# Calculated band gap and ionisation energy for films with (110) faces

Calculations with PBE+D3 in CP2K 2026.2 gave the band gap and ionisation energy of 7 films with (110) faces shown in the table. Input structures: relaxed with PBE.

| crystal | crystal structure | film | band gap (eV) | ionisation energy (eV) |
|---|---|---|---|---|
| AlN(110) | zinc blende | 9.3 Å | 2.683 | 5.7 |
| NaLaO2(110) | I4_1/amd | 10.2 Å | 1.830 | 3.4 |
| BaSe(110) | rock salt | 18.9 Å | 1.608 | 3.9 |
| GeSnO4(110) | I4_1md | 7.0 Å | 1.554 | 8.1 |
| AgPS3(110) | C2/m | 22.6 Å | 1.377 | 5.7 |
| Si2GeC(110) | Pmc2_1 | 9.0 Å | 0.679 | 4.9 |
| AlAs(110) | zinc blende | 6.1 Å | 0.305 | 5.4 |

Band gap ranges from 0.305 eV for AlAs(110) to 2.683 eV for AlN(110). Across the listed crystals, band gap and ionisation energy vary without a clear connection.